In this exercise we work with 8 crystals that contain oxygen, whose minimum direct gaps were computed at the r2SCANh level in VASP 6.6.1. Before these calculations, all structures were relaxed with a different method, PBE+D3(BJ). Only the mean atomic mass was obtained without calculation, simply from the formula.

```
crystal  structure  mean atomic mass (u)  minimum direct gap (eV)
Ti2CO2       I-4m2                  27.9                     1.81
VAsO5          P-1                  29.4                     2.49
YAlO3         P3m1                  32.8                     4.60
MoO3          Ama2                  36.0                     4.21
Ge2CO2       I-4m2                  37.9                     2.69
Sn2CO2       I-4m2                  56.3                     1.19
AlBiO3        P3m1                  56.8                     2.84
WO3           Cmcm                  58.0                     2.78
```

Plotted against each other, minimum direct gap and mean atomic mass would show no clear trend in this table. Averaged over the 3 crystals that contain carbon, the minimum direct gap comes to 1.90 eV, compared with 3.38 eV for the rest.